Calculated values of density of states near the Fermi level and formation energy for crystals of space group R-3m

Using VASP 6.6.1, PBEsol calculations were carried out for 7 crystals of space group R-3m. The table holds their calculated density of states near the Fermi level and formation energy. No calculation was needed for the mean atomic mass, which followed from the formula.

| crystal | DOS within 0.2 eV of the Fermi level (states/eV per atom) | formation energy (eV/atom) | mean atomic mass (u) |
|---|---|---|---|
| ScVAs2 | 0.97 | -0.796 | 61.44 |
| Ga2Cu3 | 0.24 | -0.021 | 66.02 |
| Ta4C3 | 0.30 | -0.656 | 108.55 |
| CdNiTe2 | 0.54 | -0.163 | 106.58 |
| LiSn2As2 | 0.30 | -0.264 | 78.84 |
| Na2Li4InSb | 0.33 | -0.352 | 38.79 |
| ZnCuO2 | 0.56 | -0.875 | 40.23 |

The density of states near the Fermi level mostly fell as the formation energy rose across the table. CdNiTe2 and Ta4C3 went against this tendency. CdNiTe2 had the higher formation energy (-0.163 eV/atom against -0.656 eV/atom), yet its density of states near the Fermi level (0.54 states/eV per atom) was higher than that of Ta4C3 (0.30 states/eV per atom). Across the table, the density of states near the Fermi level ranged from 0.24 states/eV per atom for Ga2Cu3 to 0.97 states/eV per atom for ScVAs2.